### Calculated change in volume per atom, distance to the site's neighbours, maximum atomic spin moment and gap between filled and empty levels of arsenic-doped crystals that contain oxygen

This table lists 12 arsenic-doped crystals that contain oxygen together with their change in volume per atom, distance to the site's neighbours, maximum atomic spin moment and gap between filled and empty levels, each computed with PBEsol as implemented in the unnamed plane-wave code.

| crystal | crystal structure | defect | change in volume (%) | mean distance to neighbours (Å) | max. spin moment of an atom (μB) | gap between filled and empty levels (eV) |
|---|---|---|---|---|---|---|
| SnO2 | P4_2/mnm | As-doped, cell of 24 atoms | 6.739 | 2.48 | 0.33 | 0.000 |
| Li2O | antifluorite | As-doped, cell of 48 atoms | 7.187 | 2.31 | 0.33 | 0.000 |
| Ca2SnO4 | Pbam | As-doped, cell of 28 atoms | 6.264 | 2.65 | 0.44 | 0.098 |
| BiFeO3 | R3c | As-doped, cell of 30 atoms | 5.098 | 2.62 | 3.53 | 0.114 |
| BaZrO3 | cubic perovskite | As-doped, cell of 40 atoms | 3.174 | 2.47 | 0.39 | 0.141 |
| LaGaS2O | Pbcm | As-doped, cell of 40 atoms | 4.248 | 2.33 | 0.25 | 0.236 |
| ZnAl2O4 | spinel | As-doped, cell of 28 atoms | 3.487 | 2.12 | 0.27 | 0.345 |
| KZn2BBr2O3 | R32 | As-doped, cell of 36 atoms | -0.072 | 2.04 | 0.22 | 0.452 |
| ZnWO4 | P2/c | As-doped, cell of 24 atoms | 23.654 | 2.35 | 0.30 | 0.516 |
| MgSiO3 | Pnma | As-doped, cell of 40 atoms | 6.300 | 2.30 | 0.32 | 0.538 |
| In2Si2O7 | C2/m | As-doped, cell of 44 atoms | 3.441 | 2.23 | 0.30 | 0.554 |
| Ta3NbO10 | Amm2 | As-doped, cell of 28 atoms | -0.582 | 2.61 | 0.36 | 0.763 |

On the whole, the data show a positive tendency, with a larger maximum atomic spin moment mostly found alongside a larger distance to the site's neighbours. One exception is As-doped LaGaS2O relative to As-doped In2Si2O7. The distance to the site's neighbours is 2.33 Å for As-doped LaGaS2O and 2.23 Å for As-doped In2Si2O7, but the maximum atomic spin moment of As-doped LaGaS2O, 0.25 μB, is smaller than the 0.30 μB of As-doped In2Si2O7. Despite an almost identical distance to the site's neighbours, at 2.62 Å for As-doped BiFeO3 and 2.61 Å for As-doped Ta3NbO10, the two crystals differ markedly in maximum atomic spin moment: 3.53 μB against 0.36 μB.